**Calculated ionisation energy and band gap for films that contain oxygen**

Each row is one of 11 films that contain oxygen, with its calculated ionisation energy and band gap. The method was PBE, and the program was CP2K. PBEsol was used for the relaxation that preceded these calculations.

\begin{tabular}{lrrrr}
\hline
crystal & crystal structure & film & ionisation energy (eV) & band gap (eV) \\
\hline
ZrSiO4(001) & – & 13 Å, O at the surface & 7.5 & 4.1 \\
Al2O3(11-20) & R-3 & 4.8 Å & 7.0 & 3.5 \\
LaTaSi2O8(100) & I-4m2 & 6.9 Å & 7.3 & 3.2 \\
KLaTi2O6(100) & I-42m & 5.5 Å & 5.0 & 3.1 \\
SiGeN2O(100) & P2\_1 & 4.8 Å & 7.1 & 2.8 \\
Y2Si3N4O3(100) & P-42\_1m & 3.8 Å & 5.1 & 2.6 \\
Zr5Ti5S2O18(100) & – & 10 Å, S at the surface & 7.3 & 2.3 \\
BaSr4O5(010) & Immm & 7.8 Å & 3.3 & 2.2 \\
RbNaLi2O2(100) & Pmn2\_1 & 6.9 Å & 2.9 & 1.5 \\
Bi2Se2O(100) & P4/nmm & 4.0 Å & 5.6 & 1.1 \\
SrCaO2(11-20) & P-6m2 & 5.1 Å & 2.4 & 0.9 \\
\hline
\end{tabular}

The highest ionisation energy belongs to ZrSiO4(001) (7.5 eV), and the lowest ionisation energy to SrCaO2(11-20) (2.4 eV). Sort the rows by ionisation energy, and the band gap mostly rises along with it. Zr5Ti5S2O18(100) and KLaTi2O6(100) go against this. Zr5Ti5S2O18(100) has the higher ionisation energy (7.3 eV against 5.0 eV) but the smaller band gap (2.3 eV against 3.1 eV). Bi2Se2O(100) and BaSr4O5(010) likewise go against the tendency. With 5.6 eV, Bi2Se2O(100) has the higher ionisation energy of the two. BaSr4O5(010) has 3.3 eV. Yet the band gap of Bi2Se2O(100), 1.1 eV, is smaller than that of BaSr4O5(010), 2.2 eV.